For 12 crystals that contain silicon I calculated density and mean nearest-neighbour distance with PW91. The runs were done in SIESTA, and the results are in the table. Mean atomic mass is fixed by composition and is listed for reference, not as a result.

| crystal | mean atomic mass (u) | density (g/cm³) | mean nearest-neighbour distance (Å) |
|---|---|---|---|
| Si3N4 (P31c) | 20.04 | 3.08 | 1.748 |
| NiSi (Pnma) | 43.39 | 5.88 | 2.294 |
| CoSi (P2_13) | 43.51 | 6.58 | 2.325 |
| NiRu3Si8 (Cmmm) | 48.88 | 5.40 | 2.402 |
| TiPdSi2 (Pmn2_1) | 52.61 | 5.91 | 2.556 |
| Co2IrSi6 (Immm) | 53.18 | 6.34 | 2.353 |
| Cs2SiSnO4 (P-3m1) | 59.58 | 5.75 | 2.448 |
| NiRu3Si3Ge (Pm) | 64.85 | 7.76 | 2.414 |
| NiPd3Si3Ge (Pm) | 66.85 | 7.43 | 2.425 |
| SrCd2Si2 (P-3m1) | 73.72 | 4.75 | 2.801 |
| SiGe6Sn5 (P31m) | 88.12 | 5.08 | 2.590 |
| OsSi (P2_13) | 109.16 | 13.05 | 2.394 |

Sorting by mean nearest-neighbour distance roughly sorts by mean atomic mass as well, with a larger mean nearest-neighbour distance usually meaning a higher mean atomic mass. TiPdSi2 and OsSi do not fit the tendency. The mean nearest-neighbour distance of TiPdSi2 is larger (2.556 Å against 2.394 Å), while its mean atomic mass is lower (52.61 u against 109.16 u). NiRu3Si3Ge and OsSi have nearly the same mean nearest-neighbour distance (2.414 Å and 2.394 Å) but clearly different mean atomic mass (64.85 u and 109.16 u). Of all entries, SrCd2Si2 has the largest mean nearest-neighbour distance, at 2.801 Å. Si3N4 has the smallest, at 1.748 Å.